### Point defects in crystals that contain selenium and their maximum gap near the Fermi level and maximum shift of a host atom

The maximum gap near the Fermi level and maximum shift of a host atom given here for 20 point defects in crystals that contain selenium are calculated values, obtained with PBEsol in VASP.

```
crystal	crystal structure	defect	max. gap near the Fermi level (eV)	max. shift of a host atom (Å)
MgCdSeS	R3m	S-on-Se antisite, cell of 28 atoms	1.3	0.111
Zn6SeS5	P3m1	S vacancy (site 3 of 5), cell of 35 atoms	1.2	0.692
Cd3SeS2	P3m1	Se vacancy, cell of 23 atoms	1.1	0.519
Cd2HgTe2Se	P3m1	Se vacancy, cell of 23 atoms	0.4	0.777
Al2GaInSe6	Pm	Se vacancy (site 2 of 6), cell of 29 atoms	1.0	0.607
LiAgSe	P2_1	Li interstitial, cell of 25 atoms	0.4	1.192
LiInSe2	I-42d	Se vacancy, cell of 31 atoms	1.7	0.615
Sn4SeS7	R3m	S-on-Sn antisite (next to 5 S and 1 Se), cell of 24 atoms	0.8	0.169
ReSeS	F-43m	S-on-Se antisite, cell of 24 atoms	0.4	0.035
AlCuSe2	I-42d	Cu-on-Al antisite, cell of 32 atoms	0.9	0.086
Pb2TeSe	P4mm	Pb vacancy (next to 4 Se and 2 Te), cell of 31 atoms	0.5	0.191
Zn6Cd2SeS7	P3m1	Zn vacancy (site 3 of 6), cell of 47 atoms	1.2	0.127
Cd4TeSeS2	Amm2	S-on-Te antisite, cell of 32 atoms	0.3	0.212
Cd5SeS4	R3m	Se-on-S antisite (site 2 of 4), cell of 30 atoms	0.7	0.089
PtSe2	–	Se vacancy, sheet, cell of 35 atoms	0.7	0.077
W2MoSe2S4	–	Se-on-W antisite (next to 4 S and 2 Se), sheet, cell of 27 atoms	0.9	0.196
BeCd3Se2S2	P3m1	S vacancy (next to 4 Cd), cell of 31 atoms	0.8	0.593
Cd3TeSe2	P3m1	Te vacancy (site 2 of 2), cell of 35 atoms	0.4	0.705
Zn3SeS2	R3m	Zn vacancy (site 1 of 6), cell of 35 atoms	1.5	0.212
CdPbSeS	R3m	Se vacancy, cell of 27 atoms	0.4	0.336
```

With 1.7 eV, the maximum gap near the Fermi level of the Se vacancy in LiInSe2 is the largest in the table. That of the S-on-Te antisite in Cd4TeSeS2, 0.3 eV, is the smallest. The maximum shift of a host atom shows no clear dependence on the maximum gap near the Fermi level among these crystals. Crystals that contain zinc, 3 in number, average 1.3 eV in maximum gap near the Fermi level, while the remaining crystals average 0.7 eV.